For 9 crystals of space group Pmmm, the table gives the density, longitudinal speed of sound, bulk modulus and shear modulus as calculated with PET-OMat-S in UPET.

| crystal | density (g/cm³) | longitudinal speed of sound (km/s) | bulk modulus (GPa) | shear modulus (GPa) |
|---|---|---|---|---|
| NiRu3 | 11.457 | 6.418 | 270.67 | 150.95 |
| TaNbMo2 | 11.431 | 5.079 | 216.17 | 59.03 |
| AlNiAgPt | 11.262 | 4.638 | 159.82 | 61.81 |
| CoNiPdRu | 10.517 | 5.383 | 189.42 | 86.46 |
| AlNi2Cu2IrMo2 | 10.277 | 5.308 | 199.53 | 67.54 |
| Nb2GaRh | 9.162 | 5.371 | 173.26 | 68.26 |
| Ti2GaRh | 7.276 | 5.126 | 142.46 | 36.54 |
| Al4NiCu3 | 5.769 | 5.410 | 129.55 | 29.48 |
| Ti2TaVO8 | 5.660 | 7.465 | 203.28 | 84.14 |

A higher bulk modulus is, for the most part, accompanied by a higher shear modulus. Compare TaNbMo2 and CoNiPdRu: the first has the higher bulk modulus, 216.17 GPa against 189.42 GPa, but its shear modulus is lower, 59.03 GPa against 86.46 GPa. No crystal here exceeds NiRu3 in bulk modulus, and none falls below Al4NiCu3. The 3 crystals that contain aluminium have a mean bulk modulus of 162.97 GPa, the others one of 199.21 GPa.